All values of electron affinity, ionisation energy, band gap and surface energy in the table refer to 10 films with (100) faces that contain oxygen and were computed with CP2K at the LDA level.

| crystal | crystal structure | film | electron affinity (eV) | ionisation energy (eV) | band gap (eV) | surface energy (J/m²) |
|---|---|---|---|---|---|---|
| LaAlO3(100) | I4/mcm | 5.4 Å | 2.4 | 6.12 | 3.7 | 1.6 |
| Bi2SO2(100) | I4/mmm | 3.8 Å | 3.8 | 5.25 | 1.4 | 0.5 |
| SnSiO4(100) | Pmn2_1 | 5.9 Å | 6.4 | 7.97 | 1.6 | 1.3 |
| CaSO4(100) | Cmcm | 7.0 Å | 2.0 | 7.78 | 5.7 | 0.4 |
| VAlO4(100) | I-4m2 | 5.5 Å | 6.9 | 7.50 | 0.6 | 1.1 |
| SiO2(100) | rutile | 8.5 Å | 4.2 | 9.13 | 4.9 | 1.7 |
| ZrO2(100) | P4_2/nmc | 3.6 Å | 3.0 | 6.44 | 3.5 | 1.2 |
| BSbO4(100) | I-4 | 9.6 Å | 4.2 | 6.70 | 2.5 | 1.2 |
| Al2O3(100) | C2/m | 5.7 Å | 2.8 | 7.23 | 4.4 | 0.9 |
| TiSiO4(100) | Cmmm | 12.5 Å | 6.8 | 7.89 | 1.1 | 1.1 |

The band gap ranges from 0.6 eV for VAlO4(100) to 5.7 eV for CaSO4(100). A smaller band gap is mostly found in crystals whose electron affinity is larger. This trend does not hold for every pair, however. Of SiO2(100) and ZrO2(100), SiO2(100) has the larger electron affinity (4.2 eV against 3.0 eV), yet its band gap (4.9 eV) is larger than that of ZrO2(100) (3.5 eV).